### Calculated density and volume per atom for crystals of four elements

We calculated density and volume per atom for 10 crystals of four elements. The method was PBE+D3(BJ) and the program was VASP 6.6.1. The results are collected in the table below. One column needs no calculation at all. The mean atomic mass comes straight from the chemical formula.

| crystal | structure | mean atomic mass (u) | density (g/cm³) | volume per atom (Å³) |
|---|---|---|---|---|
| AlGa2InTe4 | P3m1 | 99.0 | 5.2 | 31.312 |
| BiSbTe2Se | R3m | 133.0 | 7.2 | 30.703 |
| BiSbSe2S | R3m | 104.1 | 6.6 | 26.286 |
| ScInTeSe2 | R3m | 89.1 | 5.6 | 26.253 |
| ScNbTe2Se2 | Pmn2_1 | 91.8 | 6.0 | 25.399 |
| Cu2TeSe2S2 | Fmm2 | 68.1 | 5.0 | 22.752 |
| MgSiI2O2 | Pmm2 | 56.4 | 4.9 | 19.009 |
| TaReSe2S2 | R3m | 98.2 | 8.7 | 18.710 |
| VWSe2S2 | P-6m2 | 76.1 | 6.9 | 18.267 |
| InAgNF | R3m | 63.9 | 7.2 | 14.735 |

Of all the crystals here, AlGa2InTe4 has the largest volume per atom, with 31.312 Å³. The smallest volume per atom is found for InAgNF, with 14.735 Å³. Sorting the rows by volume per atom reveals a pattern. Crystals whose volume per atom is larger tend to have a mean atomic mass that is higher, though not in every case. Not every pair fits. Compare ScInTeSe2 (volume per atom 26.253 Å³, mean atomic mass 89.1 u) with TaReSe2S2 (volume per atom 18.710 Å³, mean atomic mass 98.2 u). The volume per atom is larger for ScInTeSe2, and yet the mean atomic mass is lower. A further exception comes from MgSiI2O2 and VWSe2S2. Here MgSiI2O2 has a larger volume per atom of 19.009 Å³, while VWSe2S2 has 18.267 Å³. Even so, the mean atomic mass of MgSiI2O2 is lower: 56.4 u against 76.1 u. MgSiI2O2 has a volume per atom of 19.009 Å³ and TaReSe2S2 one of 18.710 Å³, so the two are nearly equal in this respect. Their mean atomic mass tells a different story: 56.4 u for MgSiI2O2, 98.2 u for TaReSe2S2.